## Calculated maximum shift of a host atom, gap between filled and empty levels, outward shift of the neighbours and defect formation energy: selenium vacancies

Calculations with PBE in VASP gave maximum shift of a host atom, gap between filled and empty levels, outward shift of the neighbours and defect formation energy for 9 selenium vacancies. The table collects the results.

```
crystal     crystal structure                                                                defect  max. shift of a host atom (Å)  gap between filled and empty levels (eV)  mean outward shift of neighbours (Å)  defect formation energy (eV)
CdSe                 wurtzite                                          Se vacancy, cell of 35 atoms                           1.05                                     1.096                                 -0.32                           1.6
ZnSe                 wurtzite  Se vacancy, +2% biaxial strain in the (0001) plane, cell of 35 atoms                           0.84                                     1.252                                 -0.08                           3.4
ZnCd4TeSe4                R3m                            Se vacancy (site 4 of 4), cell of 29 atoms                           0.75                                     0.365                                 -0.17                           2.8
Zn2SeS                  P-4m2                                          Se vacancy, cell of 31 atoms                           0.71                                     1.677                                 -0.14                           3.3
La3CuGeSe7               P6_3                            Se vacancy (site 3 of 3), cell of 23 atoms                           0.44                                     1.214                                 -0.44                           1.4
Sb2TeSe2                    –                     Se vacancy (6-fold site), sheet, cell of 34 atoms                           0.30                                     0.247                                 -0.09                           1.7
YHSe                    P-6m2                                          Se vacancy, cell of 23 atoms                           0.11                                     0.603                                 -0.04                           4.0
RbLuSe2                  R-3m                                          Se vacancy, cell of 27 atoms                           0.06                                     0.289                                 -0.01                           4.5
Bi2SeO2                I4/mmm                                          Se vacancy, cell of 24 atoms                           0.04                                     0.000                                  0.01                           2.5
```

The maximum shift of a host atom is largest for the Se vacancy in CdSe (1.05 Å). It is smallest for the Se vacancy in Bi2SeO2 (0.04 Å). Where the maximum shift of a host atom is larger, the outward shift of the neighbours is usually smaller. One exception is the Se vacancy in ZnSe. Its maximum shift of a host atom of 0.84 Å exceeds the 0.44 Å of the Se vacancy in La3CuGeSe7. Its outward shift of the neighbours, -0.08 Å, is nevertheless larger than the -0.44 Å of the Se vacancy in La3CuGeSe7. The 3 crystals that contain zinc have a mean maximum shift of a host atom of 0.77 Å. For the others the mean is 0.33 Å. All defects here carry no charge. Atoms are exchanged with the pure elements in the energy reference.